Using VASP with PBEsol, the band gap, density and effective hole mass were calculated for 13 crystals of space group C2, and the results are collected in the table below.

```
crystal         band gap (eV)  density (g/cm³)  hole mass (mₑ)
Al2Ga2SbAsP2            0.864             4.11           0.222
CsRb3O4                 1.777             4.15           2.136
CaMgZn2Sn2Se8           1.304             4.54           0.585
AlAgAs2P2               0.896             4.71           0.557
ZnGe3O7                 2.199             5.37           1.562
ZnGa2Te2Se2             0.801             5.49           0.194
Zr3Ge3N8                1.512             5.68           0.927
AlGa3Ag4Te4Se4          0.398             5.75           0.133
AlGa3Ag4Te8             0.419             5.87           0.117
ScAl2In3N6              1.681             6.63           0.585
BiSbSe3                 0.323             6.98           0.481
Mg2ZnCdW4O16            3.095             7.41           2.314
GaInCu2W4O16            0.744             8.10           1.733
```

The density ranges from 4.11 g/cm³ for Al2Ga2SbAsP2 up to 8.10 g/cm³ for GaInCu2W4O16. For this set of crystals, the density does not follow the band gap in any obvious way.